The following table gives calculated values for the formation energy and mean nearest-neighbour distance of 12 crystals of space group Cm that contain phosphorus. The calculations were carried out in UPET with PET-MAD-S 1.6. The mean atomic mass is included for comparison. It is fixed by the formula and is not a computed result.

| crystal | formation energy (eV/atom) | mean atomic mass (u) | mean nearest-neighbour distance (Å) |
|---|---|---|---|
| Al3In2Sb2P3 | −0.382 | 65 | 2.48 |
| AlGa2InP4 | −0.508 | 51 | 2.38 |
| AlB3PN3 | −0.749 | 17 | 1.57 |
| AlGa5Sb5P | −0.255 | 85 | 2.56 |
| Al5As3P2 | −0.659 | 42 | 2.40 |
| AlGa5P6 | −0.556 | 47 | 2.36 |
| GaIn5P6 | −0.388 | 69 | 2.47 |
| Mo2As3P | −0.354 | 75 | 2.50 |
| In6As5P | −0.376 | 91 | 2.61 |
| In2AsP | −0.376 | 84 | 2.58 |
| WMoAs2P2 | −0.292 | 82 | 2.37 |
| AlGa3B2P6 | −0.367 | 37 | 2.13 |

In most cases, a crystal whose mean atomic mass is higher also has a mean nearest-neighbour distance that is larger. The trend does not hold for WMoAs2P2 and Al3In2Sb2P3. Although the mean atomic mass of WMoAs2P2 is higher (82 u compared with 65 u), its mean nearest-neighbour distance of 2.37 Å is smaller than the 2.48 Å of Al3In2Sb2P3. Among these crystals, the mean nearest-neighbour distance is largest for In6As5P and smallest for AlB3PN3, with values of 2.61 Å and 1.57 Å respectively.